The table below gives the mean nearest-neighbour distance and surface energy of 12 films with (001) faces that contain nickel, calculated with MEAM in LAMMPS 22 Jul 2025.

| crystal | crystal structure | film | mean nearest-neighbour distance (Å) | surface energy (J/m²) |
|---|---|---|---|---|
| Al2Ni(001) | Immm | 8.0 Å | 2.5386 | 1.1 |
| NiCu2(001) | I4/mmm | 15.8 Å | 2.5123 | 1.4 |
| Al2CoNi(001) | P2_1 | 4.6 Å | 2.2936 | 1.4 |
| NiPt3(001) | C2/c | 4.4 Å | 2.6376 | 1.7 |
| NiCu(001) | C2/m | 15.4 Å | 2.4879 | 1.7 |
| NiPd(001) | C2/m | 8.6 Å | 2.5710 | 1.8 |
| Al4Ni3(001) | C2/m | 6.2 Å | 2.4651 | 1.8 |
| Ni(001) | fcc | 3.5 Å | 2.4472 | 1.9 |
| Ni3Pt2(001) | C2/m | 8.3 Å | 2.4831 | 2.0 |
| FeNi2(001) | I4/mmm | 10.6 Å | 2.4741 | 2.1 |
| Fe3Ni2(001) | Immm | 19.7 Å | 2.4759 | 2.2 |
| Fe2Ni(001) | I4/mmm | 22.2 Å | 2.5201 | 2.5 |

Knowing the surface energy of a crystal here says little about its mean nearest-neighbour distance. On average, the surface energy is 2.3 J/m² for the 3 crystals that contain iron, and 1.6 J/m² for the rest. Among these crystals, Fe2Ni(001) has the highest surface energy (2.5 J/m²) and Al2Ni(001) the lowest (1.1 J/m²).